Each row of the table is one of 17 films that contain oxygen. The columns hold ionisation energy, band gap and electron affinity, and these were computed in CP2K 2026.2 with PBE+D3. The atomic positions and cell shapes had already been relaxed with PBEsol. The present calculations start from those structures.

| crystal | crystal structure | film | ionisation energy (eV) | band gap (eV) | electron affinity (eV) |
|---|---|---|---|---|---|
| SrCa3O4(010) | C2/m | 6.9 Å | 3.496 | 2.231 | 1.265 |
| La2O3(0001) | P-3m1 | 12.1 Å | 5.487 | 4.080 | 1.406 |
| Al2O3(0001) | R-3c | 8.7 Å | 6.851 | 4.979 | 1.872 |
| LiAlO2(001) | P4_12_12 | 7.8 Å | 6.399 | 3.816 | 2.583 |
| LaGaO3(001) | Pnma | 8.3 Å | 6.006 | 2.671 | 3.335 |
| SnPbOF2(100) | Pmmn | 15.9 Å | 5.929 | 2.448 | 3.481 |
| MgZnO2(010) | Cm | 6.5 Å | 5.771 | 2.099 | 3.672 |
| Mg2ZnO3(11-20) | P-3m1 | 4.5 Å | 4.173 | 0.348 | 3.825 |
| MgZn3O4(11-20) | P3m1 | 6.5 Å | 5.947 | 1.803 | 4.144 |
| Cu2O(111) | Pn-3m | 9.8 Å | 4.894 | 0.551 | 4.343 |
| SiGeO4(010) | Pc | 10.2 Å | 8.038 | 3.566 | 4.472 |
| BaPbO3(100) | I4/mcm | 6.0 Å | 5.505 | 0.829 | 4.677 |
| AlInCdO4(11-20) | R3m | 8.3 Å | 5.941 | 1.263 | 4.678 |
| CdO(11-20) | wurtzite | 5.5 Å | 5.777 | 0.923 | 4.854 |
| In2O3(0001) | R-3c | 7.3 Å | 6.804 | 1.687 | 5.117 |
| GeO2(0001) | P3_221 | 5.7 Å | 8.065 | 1.900 | 6.166 |
| GeSnO4(100) | Cmmm | 12.9 Å | 7.850 | 0.728 | 7.122 |

Sorting the rows by band gap reveals a pattern. Crystals whose band gap is larger tend to have an electron affinity that is smaller, though not in every case. Not every pair fits. Compare GeO2(0001) (band gap 1.900 eV, electron affinity 6.166 eV) with Mg2ZnO3(11-20) (band gap 0.348 eV, electron affinity 3.825 eV). The band gap is larger for GeO2(0001), and yet the electron affinity is larger. Of all the crystals here, Al2O3(0001) has the largest band gap, with 4.979 eV. The smallest band gap is found for Mg2ZnO3(11-20), with 0.348 eV.